## Calculated band gap and ionisation energy of films with (110) faces that contain tin

Here you will find 16 films with (110) faces that contain tin, each with its band gap and ionisation energy. None of these values are measured. They come from r2SCAN calculations run in the unnamed plane-wave code.

| crystal | crystal structure | film | band gap (eV) | ionisation energy (eV) |
|---|---|---|---|---|
| SnSiO4(110) | C222_1 | 5.1 Å | 3.403 | 8.6 |
| Sr2SnO4(110) | Cmce | 10.4 Å | 2.725 | 5.3 |
| HfSnO4(110) | I4_1/amd | 9.6 Å | 2.569 | 7.5 |
| Ba2Sn3O8(110) | C2/m | 11.4 Å | 2.557 | 5.1 |
| SnO2(110) | Pbcn | 3.7 Å | 2.283 | 8.0 |
| SnPbO3(110) | Cmcm | 12.4 Å | 2.172 | 5.6 |
| Sn(110) | diamond | 4.7 Å, H-capped | 1.594 | 5.0 |
| GeSn4Te5(110) | I4 | 13.9 Å | 1.010 | 4.6 |
| SnSeS(110) | Imma | 10.6 Å | 0.853 | 6.1 |
| BeSnP2(110) | – | 10 Å, P at the surface | 0.712 | 5.4 |
| BeSnAs2(110) | I-42d | 15.8 Å | 0.600 | 5.1 |
| Be5Sn5Sb4P6(110) | – | 10 Å, Sb at the surface | 0.600 | 4.8 |
| CdSn4Se5(110) | I4/m | 13.2 Å | 0.586 | 4.3 |
| HfTiNi2Sn2(110) | Pmn2_1 | 3.8 Å | 0.223 | 4.3 |
| ThPdSn(110) | half-Heusler | 14.2 Å | 0.161 | 3.5 |
| BeSnSb2(110) | I-42d | 10.7 Å | 0.152 | 4.7 |

As a rule, the band gap is larger where the ionisation energy is higher. This is a tendency, not a strict law. SnSeS(110) and Ba2Sn3O8(110) are an example where the tendency fails: the ionisation energy of SnSeS(110) is higher (6.1 eV against 5.1 eV), and still its band gap, 0.853 eV, is smaller than the 2.557 eV found for Ba2Sn3O8(110). The band gap ranges from 0.152 eV for BeSnSb2(110) to 3.403 eV for SnSiO4(110).